This table reports calculated density and volume per atom for 10 crystals of space group I-42m. The calculations used AM05 in SIESTA 5.4.2.

```
crystal     density (g/cm³)  volume per atom (Å³)
Cu3AsSe4               5.58                 21.63
Zn2GeO4                4.81                 13.19
Al2GaBN4               4.20                  9.42
Cu2HgSiTe4             6.38                 28.17
Cu2HgSnSe4             6.31                 25.07
TiCu2HgTe4             6.37                 28.88
KLaTi2O6               5.22                 11.75
InCd2AuSe4             6.29                 28.14
GaIn3Te4               6.20                 30.98
CdCu2SnSe4             5.71                 24.52
```

The volume per atom of GaIn3Te4, 30.98 Å³, is the largest volume per atom in the set. At the other end lies Al2GaBN4, with 9.42 Å³. For the majority of entries, a higher density is accompanied by a larger volume per atom. Comparing Cu2HgSiTe4 with GaIn3Te4 gives a counterexample. The density of Cu2HgSiTe4 (6.38 g/cm³) exceeds that of GaIn3Te4 (6.20 g/cm³), while the volume per atom of Cu2HgSiTe4 (28.17 Å³) is smaller than that of GaIn3Te4 (30.98 Å³). Dividing the mean atomic mass in u by the volume per atom in Å³ and multiplying by 1.6605 gives the density in g/cm³. For the 3 crystals that contain tellurium, the volume per atom averages 29.34 Å³. The other crystals average 19.10 Å³.